Collected below are the distance to the site's neighbours and change in volume per atom of 14 point defects in crystals that contain tin, obtained from PET-MAD-S 1.6 calculations carried out with UPET.

| crystal | crystal structure | defect | mean distance to neighbours (Å) | change in volume (%) |
|---|---|---|---|---|
| Si5SnC6 | R3 | 10% In | 2.16 | 4.46 |
| SnPb4Se5 | R-3m | 20% Bi | 3.20 | 3.08 |
| Nb3Sn | Pm-3n | 16.7% Zr | 3.13 | 2.88 |
| SiSn3C4 | P-43m | P-doped, cell of 32 atoms | 2.39 | 2.80 |
| Si3Ge5Sn2 | Cm | Sb-doped, cell of 30 atoms | 2.65 | 2.48 |
| Cu3Sn | P6_3/mmc | 25% Pb | 2.79 | 2.18 |
| Cu2ZnSnS4 | I-4 | 6.25% Cl | 2.61 | 1.38 |
| AuSn | NiAs type | 25% Ga | 2.87 | 1.13 |
| TiNiSn | I-4m2 | 12.5% Nb, +0.75% biaxial strain in the (001) plane | 2.56 | 0.20 |
| Si3Ge2SnC2 | P3m1 | In-doped, cell of 32 atoms | 2.24 | 0.03 |
| MgRuSn4 | I4/mcm | Ag-doped, cell of 24 atoms | 2.96 | -0.33 |
| SiSn2 | Imma | Al-doped, cell of 30 atoms | 2.65 | -1.31 |
| Si4GeSn3 | P2 | 8.33% As | 2.57 | -1.32 |
| Si10GeSn | Cm | 10% P | 2.34 | -1.61 |

No crystal in the table exceeds SnPb4Se5 with 20% Bi in distance to the site's neighbours (3.20 Å), and none falls below Si5SnC6 with 10% In (2.16 Å). Ordering the crystals by distance to the site's neighbours does not bring any clear order into their values of change in volume per atom. Similar as they are in distance to the site's neighbours (2.61 Å for Cu2ZnSnS4 with 6.25% Cl, 2.65 Å for Al-doped SiSn2), these two crystals are far apart in change in volume per atom (1.38 % and -1.31 %).